The following table covers 14 crystals of space group I-4. It shows their calculated band gaps, obtained with HSE06 in the unnamed code. The crystal structures were relaxed beforehand with PBE, a different method from the one used for these values. Keep in mind that the mean atomic mass is fixed by the formula. It is not an outcome of the calculations.

```
crystal     mean atomic mass (u)  band gap (eV)
BPO4                        17.6            9.2
ScPO4                       23.3            6.7
GaPO4                       27.4            6.5
SrZrSnPbO6                  60.1            4.5
Cd4SiGeO8                   48.5            2.9
Li2CdSiTe4                  83.1            2.4
ZrZnCu2S4                   51.5            2.2
TiZnCu2S4                   46.1            1.8
LiIn2CuSe4                  77.0            1.4
SiGeSn4C4                   62.4            1.4
AlInCu2Se4                  73.1            1.3
Hg2SnSe4                   119.4            1.0
GeSn5C4                     71.4            0.8
ZnCu2PbS4                   66.0            0.0
```

Most crystals with a larger band gap have a lower mean atomic mass. This is a tendency, not a strict rule. The tendency does not hold everywhere. Take Li2CdSiTe4 and ZnCu2PbS4. The band gap of Li2CdSiTe4 is 2.4 eV and that of ZnCu2PbS4 is 0.0 eV, so Li2CdSiTe4 has the larger band gap. Even so, the mean atomic mass of Li2CdSiTe4 is higher than that of ZnCu2PbS4, 83.1 u compared with 66.0 u. Likewise, compare SrZrSnPbO6 with TiZnCu2S4. The band gap is larger for SrZrSnPbO6, at 4.5 eV rather than 1.8 eV. The mean atomic mass does not follow this order. It is higher for SrZrSnPbO6, 60.1 u against 46.1 u. The band gap is largest for BPO4 (9.2 eV) and smallest for ZnCu2PbS4 (0.0 eV).